# Density of states near the Fermi level and work function of films with (11-20) faces that contain nitrogen

The table gives calculated density of states near the Fermi level and work function for 8 films with (11-20) faces that contain nitrogen. The calculations were done in the unnamed code at the r2SCAN level. Before these calculations, the crystal structures had been relaxed with PBE.

| crystal | crystal structure | film | DOS within 0.2 eV of the Fermi level (states/eV per atom) | work function (eV) |
|---|---|---|---|---|
| Hf4C3N(11-20) | R-3m | 6.6 Å | 0.3 | 3.2 |
| HfNbCN(11-20) | R3m | 8.0 Å | 0.4 | 3.3 |
| TiMoN2(11-20) | P6_3/mmc | 7.2 Å | 0.5 | 3.6 |
| ZrNbN2(11-20) | P-6m2 | 9.2 Å | 0.5 | 3.9 |
| TiNb3N4(11-20) | P-6m2 | 5.9 Å | 0.6 | 4.1 |
| Nb2WCN2(11-20) | P3m1 | 5.9 Å | 0.6 | 4.3 |
| TaW2MoN4(11-20) | P3m1 | 5.7 Å | 0.7 | 4.3 |
| In2CN(11-20) | R-3m | 10.0 Å | 0.6 | 4.8 |

TaW2MoN4(11-20) comes out with the highest density of states near the Fermi level in the table, 0.7 states/eV per atom, while Hf4C3N(11-20) has the lowest, 0.3 states/eV per atom. In general, the work function and the density of states near the Fermi level go up together, although not in every case. One case that goes against this is In2CN(11-20) compared with TaW2MoN4(11-20). With a work function of 4.8 eV against 4.3 eV, In2CN(11-20) has the larger work function, but its density of states near the Fermi level of 0.6 states/eV per atom is lower than the 0.7 states/eV per atom of TaW2MoN4(11-20).